Calculations with HSE06, run in the unnamed plane-wave code, provide the formation energy, density and lattice parameter a of the 10 crystals of the NiAs type in the table below. Unlike the other columns, the mean atomic mass comes from the formula alone, not from the calculations.

| crystal | formation energy (eV/atom) | density (g/cm³) | a (Å) | mean atomic mass (u) |
|---|---|---|---|---|
| MgS | -1.5655 | 2.66 | 3.640 | 28 |
| AlP | -0.4438 | 3.03 | 3.584 | 29 |
| AlAs | -0.3285 | 4.70 | 3.743 | 51 |
| NiSn | -0.2769 | 8.72 | 3.925 | 89 |
| HfN | -1.7527 | 13.80 | 3.145 | 96 |
| InSn | 0.1434 | 6.67 | 4.601 | 117 |
| PtAs | -0.3415 | 12.81 | 3.832 | 135 |
| InAu | -0.2366 | 11.47 | 4.302 | 156 |
| AuSn | -0.1353 | 11.39 | 4.363 | 158 |
| PtSb | -0.5377 | 12.77 | 4.149 | 158 |

In most cases, a crystal with a larger lattice parameter a also shows a higher formation energy. PtSb runs against this tendency: its lattice parameter a is larger than that of AlAs (4.149 Å against 3.743 Å), yet its formation energy is lower (-0.5377 eV/atom against -0.3285 eV/atom). If we average over the 3 crystals that contain tin, we obtain a lattice parameter a of 4.296 Å. The remaining crystals give 3.771 Å.